Using MACE 0.3.16 with MACE-MPA-0+D3(BJ), we computed the surface energy and mean nearest-neighbour distance of 10 films with (010) faces. The table gives the values.

| crystal | crystal structure | film | surface energy (J/m²) | mean nearest-neighbour distance (Å) |
|---|---|---|---|---|
| Si2N2O(010) | Cmc2_1 | 5.5 Å | 2.196 | 1.64 |
| SiO2(010) | Pna2_1 | 14.1 Å | 2.028 | 1.61 |
| ZrHfO4(010) | Pmmn | 5.4 Å | 1.916 | 2.11 |
| YScInN3(010) | Imm2 | 7.0 Å | 1.439 | 2.28 |
| Al3SbAsP(010) | Cm | 8.2 Å | 0.843 | 2.40 |
| GaIn2P3(010) | Imm2 | 12.1 Å | 0.843 | 2.44 |
| Cu2GeSe3(010) | Cc | 11.9 Å | 0.642 | 2.37 |
| InCuSeS(010) | Cc | 8.1 Å | 0.599 | 2.35 |
| InCdAgSe3(010) | Cm | 10.7 Å | 0.448 | 2.59 |
| CaCl2(010) | Pnnm | 9.6 Å | 0.396 | 2.68 |

On the whole, the mean nearest-neighbour distance tended to be smaller where the surface energy was higher. Comparing GaIn2P3(010) with InCuSeS(010) gave an exception. GaIn2P3(010) had a higher surface energy, 0.843 J/m² against 0.599 J/m², and still a mean nearest-neighbour distance that was larger, 2.44 Å against 2.35 Å. The surface energy was highest for Si2N2O(010) (2.196 J/m²) and lowest for CaCl2(010) (0.396 J/m²).